A table of volume per atom and density for crystals that contain barium

Here we have calculated the volume per atom and density for 14 crystals that contain barium, using PBE as the method and VASP as the program, and collected the results in a table. The mean atomic mass is listed only for comparison, since it can be found from the formula without any calculation.

| crystal | volume per atom (Å³) | density (g/cm³) | mean atomic mass (u) |
|---|---|---|---|
| BaO3 (Cmmm) | 21.86 | 3.52 | 46.3 |
| BaBe4Ag (F-43m) | 16.31 | 4.77 | 46.9 |
| BaZrO3 (P4/mmm) | 29.07 | 3.16 | 55.3 |
| BaMoC2 (P4/mmm) | 24.29 | 4.40 | 64.3 |
| BaH (I4/mmm) | 24.93 | 4.61 | 69.2 |
| BaH (rock salt) | 25.02 | 4.59 | 69.2 |
| BaS (WC type) | 33.34 | 4.22 | 84.7 |
| BaY3Si (Pm-3m) | 35.56 | 4.04 | 86.4 |
| Ba2Al (cubic Laves) | 43.48 | 3.84 | 100.5 |
| Ba3Co (Cu3Au type) | 40.00 | 4.89 | 117.7 |
| Ba2SrRe (P-6m2) | 42.31 | 5.38 | 137.1 |
| BaTa3 (P6_3/mmc) | 27.04 | 10.44 | 170.0 |
| BaTl (rock salt) | 47.76 | 5.94 | 170.9 |
| BaBi (CsCl type) | 40.93 | 7.03 | 173.2 |

The mean atomic mass and the density generally go up together here: where the mean atomic mass is higher, the density is usually higher too. The comparison of Ba2Al with BaBe4Ag goes against the trend. Although Ba2Al has the higher mean atomic mass of the two, 100.5 u rather than 46.9 u, its density is lower: 3.84 g/cm³ against 4.77 g/cm³.

Why is Ba2Al less dense than BaBe4Ag even though its atoms are heavier? Density is the mean atomic mass divided by the volume per atom, and each atom of Ba2Al occupies 43.48 Å³, against 16.31 Å³ in BaBe4Ag. The larger volume per atom accounts for the lower density. Two crystals can be alike in one property and quite different in another. BaTa3 and BaTl have nearly the same mean atomic mass, 170.0 u and 170.9 u, but their density differs clearly, at 10.44 g/cm³ and 5.94 g/cm³. Reading down the column, we find that the density is highest for BaTa3, at 10.44 g/cm³, and lowest for BaZrO3, at 3.16 g/cm³.

As a rule, volumes from PBE are slightly larger than measured values, so the densities are a little too low.